# Formation energy and maximum atomic spin moment computed for crystals of space group R-3m

Below are formation energy and maximum atomic spin moment of 15 crystals of space group R-3m. All values were calculated in VASP 6.6.1 with PBE.

```
crystal       formation energy (eV/atom)  max. spin moment of an atom (μB)
Ni3SnPb                            −0.06                              0.00
Fe4Pt                              −0.07                              2.73
GaCuF4                             −1.80                              0.10
MnFe4Ni2                            0.11                              2.54
Cs4CrPtF12                         −2.48                              1.91
Cs4NiAu6Ge2                        −0.27                              0.00
V6FeMo6                             0.05                              0.97
Mn4AlCo8Si3                        −0.43                              2.94
Sr5Cr2C6                            0.57                              3.00
CaMg2Ni9                           −0.17                              0.33
ScFeCo2                            −0.05                              2.53
In4Ni10Re5Sb                        0.33                              1.08
Mn2PBr                             −0.35                              3.76
Y4Cr3B6                            −0.36                              2.00
Mn3NiPd4Ge2                        −0.23                              3.90
```

Formation energy and maximum atomic spin moment show no clear relation in this table. The 4 crystals that contain manganese have a mean maximum atomic spin moment of 3.29 μB, the others one of 1.33 μB.